Calculations with PBEsol in Quantum ESPRESSO 7.5 gave the band gap and formation energy of 7 crystals of space group I-42m, which are collected in this table. The mean atomic mass was obtained from the formula of each crystal, not from the calculations.

| crystal | band gap (eV) | mean atomic mass (u) | formation energy (eV/atom) |
|---|---|---|---|
| ZrGe3O8 | 1.888 | 36.43 | -2.0494 |
| LaYAl2O6 | 3.619 | 37.78 | -3.3963 |
| Hf2TiSnO8 | 2.097 | 54.30 | -2.9607 |
| CsKY2Cd2N4 | 0.216 | 63.07 | -0.4167 |
| TiCoCu2Se4 | 0.000 | 68.72 | -0.3493 |
| Fe2Co6Ni6PdPt | 0.000 | 69.93 | -0.0142 |
| SrCdPb2S6 | 0.000 | 80.68 | -0.4365 |

Crystals with a higher formation energy mostly had a smaller band gap. The tendency did not hold for CsKY2Cd2N4 and SrCdPb2S6. CsKY2Cd2N4 had a formation energy of -0.4167 eV/atom and a band gap of 0.216 eV, while SrCdPb2S6 had -0.4365 eV/atom and 0.000 eV, so the higher formation energy came with the larger band gap. Averaged over the 3 crystals that contain oxygen, the band gap was 2.535 eV. For the rest it was 0.054 eV.